Computed electron affinity, band gap and ionisation energy for films that contain tellurium

The following table gives the electron affinity, band gap and ionisation energy for 6 films that contain tellurium. Every entry is the result of a rev-vdW-DF2 calculation performed with CP2K. Before these calculations, I relaxed the structures with a different method, PBE.

```
crystal,crystal structure,film,electron affinity (eV),band gap (eV),ionisation energy (eV)
Cd3TeS2(11-20),P-3m1,8.0 Å,4.87,0.3,5.161
InAuTeSe(11-20),R3m,6.8 Å,4.77,0.2,5.005
ReMoTe2S2(110),Imm2,10.2 Å,4.53,0.2,4.729
Ge3TeSeS(010),Cm,8.0 Å,4.38,0.8,5.143
InTe(101),I4/mcm,8.3 Å,4.07,0.5,4.586
Rb2NiTe2(010),Immm,8.2 Å,3.01,0.5,3.553
```

The largest electron affinity in the table belongs to Cd3TeS2(11-20) and the smallest to Rb2NiTe2(010). On the whole, crystals with a higher ionisation energy also have a larger electron affinity, although the rule is not without exceptions. A counterexample: Ge3TeSeS(010) (ionisation energy 5.143 eV, electron affinity 4.38 eV) and InAuTeSe(11-20) (ionisation energy 5.005 eV, electron affinity 4.77 eV). The ionisation energy of Ge3TeSeS(010) is higher, yet its electron affinity is smaller. The 3 crystals that contain sulfur have a mean electron affinity of 4.59 eV, the others one of 3.95 eV.